The density of states near the Fermi level and work function below were calculated for 7 films that contain tin with PBEsol, using GPAW. All crystal structures had been relaxed with another method, r2SCAN, before these runs.

```
crystal            crystal structure    film  DOS within 0.2 eV of the Fermi level (states/eV per atom)  work function (eV)
Ti3Sn(0001)                 P6_3/mmc   7.0 Å                                                        1.9                 4.3
InSnBi(100)                     I4mm   3.6 Å                                                        0.6                 3.9
WSnTe4(110)                     Imma   5.6 Å                                                        0.5                 4.7
LiPd2Sn(110)                 Heusler   4.4 Å                                                        0.4                 4.1
RuSn2(100)                    I4/mcm  15.9 Å                                                        0.7                 4.3
PtSn4(001)                      Ccce   9.6 Å                                                        0.5                 4.3
Si3Ge2SnC2(11-20)               P3m1   5.4 Å                                                        0.3                 4.6
```

In this table, density of states near the Fermi level and work function show no clear relation.